I ran LDA calculations in VASP for 12 crystals that contain barium, and the table gives the net spin moments per atom that came out of them. For the structures themselves I relied on a prior relaxation with PBE. The mean atomic mass is not a result of the calculations. It follows from the formula.

```
crystal	structure	mean atomic mass (u)	net moment per atom (μB)
BaCoSeO	Cmcm	72.8	0.713
Ba2InReO6	Fm-3m	67.2	0.200
Ba2TiRuO6	Fm-3m	52.0	0.186
BaCo2As2	I4/mmm	81.0	0.182
BaSrTiRuO6	F-43m	47.0	0.168
Ba2VSbO6	P4/mmm	54.3	0.121
BaCoNiAs2	I-4m2	81.0	0.110
Ba2NbRuO6	Fm-3m	56.5	0.100
BaSrTiRuO6	P4/nmm	47.0	0.045
RbBaFe4As4	Cmmm	74.6	0.000
Ba2VBiO6	P4/mmm	63.1	0.000
Ba2CuI2Cl4	I4/mmm	81.5	0.000
```

The mean net spin moment per atom is 0.335 μB for the 3 crystals that contain cobalt and 0.091 μB for all other crystals here. The mean atomic mass and the net spin moment per atom do not appear to be related in any clear way here.